### Crystals of the NiAs type and their Fermi velocity and density of states near the Fermi level

Below you'll find 16 crystals of the NiAs type with their Fermi velocity and density of states near the Fermi level. These are calculated values. The method was PBEsol, run in FLEUR. Before these calculations, the structures were relaxed with r2SCAN. The mean atomic mass is simply taken from the composition.

| crystal | mean Fermi velocity (×10⁵ m/s) | DOS within 0.2 eV of the Fermi level (states/eV per atom) | mean atomic mass (u) |
|---|---|---|---|
| InBi | 8.06 | 0.58 | 161.9 |
| AuSn | 11.39 | 0.33 | 157.8 |
| NiBi | 6.19 | 0.65 | 133.8 |
| MnBi | 5.00 | 0.55 | 132.0 |
| AgSn | 11.42 | 0.37 | 113.3 |
| NbRh | 4.22 | 0.79 | 97.9 |
| ZnTe | 5.17 | 0.31 | 96.5 |
| NiTe | 4.94 | 0.61 | 93.1 |
| FeTe | 2.60 | 1.13 | 91.7 |
| NiSb | 6.04 | 0.52 | 90.2 |
| MnSb | 4.97 | 0.56 | 88.3 |
| TiTe | 2.05 | 0.79 | 87.7 |
| MoP | 5.82 | 0.44 | 63.5 |
| NiS | 3.55 | 0.65 | 45.4 |
| CoP | 5.04 | 0.55 | 45.0 |
| BP | 10.62 | 0.27 | 20.9 |

The density of states near the Fermi level of FeTe is the highest here, 1.13 states/eV per atom. The density of states near the Fermi level of BP is the lowest, 0.27 states/eV per atom. Density of states near the Fermi level and Fermi velocity mostly move in opposite directions. Where the density of states near the Fermi level is higher, the Fermi velocity is usually lower. NiBi is one case that doesn't fit. Its density of states near the Fermi level of 0.65 states/eV per atom is higher than the 0.55 states/eV per atom of MnBi. Its Fermi velocity of 6.19 ×10⁵ m/s is higher than the 5.00 ×10⁵ m/s of MnBi. The mean density of states near the Fermi level is 0.71 states/eV per atom for the 4 crystals that contain tellurium. It is 0.52 states/eV per atom for all others.